# The gap between filled and empty levels and maximum atomic spin moment of some point defects in crystals that contain titanium

The table lists the gap between filled and empty levels and maximum atomic spin moment of 8 point defects in crystals that contain titanium. All values were calculated with HSEsol in VASP 6.6.1. Before these calculations, the structures had been relaxed with a different method, r2SCAN.

```
crystal        crystal structure                                     defect  gap between filled and empty levels (eV)  max. spin moment of an atom (μB)
HfTi3O8                     C222  O vacancy (site 2 of 3), cell of 35 atoms                                     0.634                              0.00
ZrTiP2Cl2                      –          Ga-doped, sheet, cell of 36 atoms                                     0.711                              0.16
SrTiO3                    I4/mcm                 Na-doped, cell of 40 atoms                                     0.000                              0.35
ThTi2O6                     C2/c           H interstitial, cell of 37 atoms                                     1.429                              0.42
Ba4Zr2HfTiO12               I4mm                                    8.33% N                                     1.865                              0.54
TiO2                    P4_2/mnm               Ti vacancy, cell of 23 atoms                                     1.436                              0.94
Zr2HfTiO8                    I-4                  V-doped, cell of 48 atoms                                     2.702                              0.96
Ti2GaCuO6                     R3                 Co-doped, cell of 40 atoms                                     1.128                              2.53
```

In most cases, a larger maximum atomic spin moment goes with a larger gap between filled and empty levels. There may be exceptions. Compare Co-doped Ti2GaCuO6 with Ba4Zr2HfTiO12 with 8.33% N. The maximum atomic spin moment is larger for Co-doped Ti2GaCuO6 (2.53 μB) than for Ba4Zr2HfTiO12 with 8.33% N (0.54 μB). But the gap between filled and empty levels of Co-doped Ti2GaCuO6 (1.128 eV) is smaller than that of Ba4Zr2HfTiO12 with 8.33% N (1.865 eV). The 3 crystals that contain zirconium have a mean gap between filled and empty levels of 1.759 eV. For the rest, the mean is 0.925 eV.